The following table covers 14 crystals of space group P-3m1 and gives their band gaps as calculated with HSE06+D3(BJ) in VASP. The crystal structures come from an earlier relaxation with r2SCAN+D3(BJ). The mean atomic mass column reflects the formula of each crystal, not a computed value.

| crystal | band gap (eV) | mean atomic mass (u) |
|---|---|---|
| TaPtSe4 | 0.0 | 115.32 |
| HfTaSe4 | 0.0 | 112.55 |
| ZrTaSe4 | 0.0 | 98.01 |
| Pt2SeS3 | 0.8 | 94.22 |
| ZrSn3Se8 | 0.8 | 89.93 |
| GeSn3Se8 | 0.9 | 88.38 |
| NbMoSe4 | 0.0 | 84.12 |
| HfPtS4 | 1.4 | 83.64 |
| Zr3TiSe8 | 0.7 | 79.44 |
| BeTe | 2.6 | 68.31 |
| TaMoS4 | 0.0 | 67.52 |
| ZrHfS4 | 1.7 | 66.33 |
| BeSe | 3.8 | 43.99 |
| BeS | 4.5 | 20.54 |

The band gap decreases step by step along BeS 4.5 eV, BeSe 3.8 eV, BeTe 2.6 eV, where only one element moves down its group. In general, where the mean atomic mass is higher, the band gap is smaller. The trend fails for GeSn3Se8 against TaMoS4: GeSn3Se8 leads in mean atomic mass (88.38 u against 67.52 u), but its band gap is larger (0.9 eV against 0.0 eV). We see a further exception in Pt2SeS3 versus NbMoSe4. The mean atomic mass of Pt2SeS3 is higher (94.22 u against 84.12 u for NbMoSe4), and still the band gap of Pt2SeS3 is larger, at 0.8 eV against 0.0 eV. Similar mean atomic masses, 68.31 u for BeTe and 67.52 u for TaMoS4, go with distinct band gaps, 2.6 eV and 0.0 eV.